This table gives the ionisation energy, minimum direct gap and electron affinity of 18 films that contain oxygen. The values come from PW91 calculations run in SIESTA 5.4.2. The crystal structures had been relaxed with PBEsol before these calculations.

| crystal | crystal structure | film | ionisation energy (eV) | minimum direct gap (eV) | electron affinity (eV) |
|---|---|---|---|---|---|
| ZrO2(100) | P4_2/nmc | 3.6 Å | 6.083 | 3.64 | 2.6 |
| YNbO4(001) | P2/c | 10.5 Å | 7.074 | 3.53 | 3.6 |
| TiTaO4(110) | I4_1md | 9.5 Å | 4.607 | 0.37 | 4.4 |
| V2Zn2O7(110) | C2/m | 10.1 Å | 7.289 | 2.43 | 4.9 |
| PbCO3(010) | – | 8 Å, O at the surface | 6.614 | 3.52 | 3.1 |
| Si2N2O(010) | Cmc2_1 | 8.3 Å | 6.570 | 3.10 | 3.5 |
| Si4AsN3O2(110) | – | 9 Å, As at the surface | 5.452 | 1.50 | 4.6 |
| In2O3(100) | C2/m | 11.6 Å | 6.402 | 0.77 | 5.6 |
| TiO2(001) | C2/m | 12.5 Å | 6.771 | 2.86 | 4.2 |
| In2Si2O7(110) | C2/m | 15.6 Å | 7.243 | 2.47 | 4.9 |
| TiSiN2O(010) | Cc | 11.6 Å | 5.040 | 1.81 | 3.2 |
| LiAlO2(001) | P4_12_12 | 6.3 Å | 6.444 | 3.93 | 2.5 |
| Ba2YNbO6(110) | Fm-3m | 6.0 Å | 4.712 | 2.72 | 2.0 |
| LaYO3(11-20) | P3m1 | 7.6 Å | 4.017 | 3.60 | 0.7 |
| SiGeO4(001) | P2_1/c | 9.4 Å | 7.112 | 2.39 | 4.7 |
| ZrTiO4(110) | C2/m | 7.3 Å | 7.202 | 3.40 | 3.8 |
| Sc2TiSiO7(010) | Cm | 4.3 Å | 5.081 | 3.24 | 1.9 |
| YAlO3(100) | Pnma | 8.0 Å | 6.265 | 3.56 | 2.7 |

Among these crystals, the electron affinity is largest for In2O3(100) (5.6 eV). It is smallest for LaYO3(11-20) (0.7 eV). The minimum direct gap mostly falls as the electron affinity rises. Crystals with a larger electron affinity usually show a smaller minimum direct gap. YNbO4(001) and Ba2YNbO6(110) go against this tendency. YNbO4(001) has the larger electron affinity of the two (3.6 eV against 2.0 eV). Yet its minimum direct gap is larger (3.53 eV against 2.72 eV).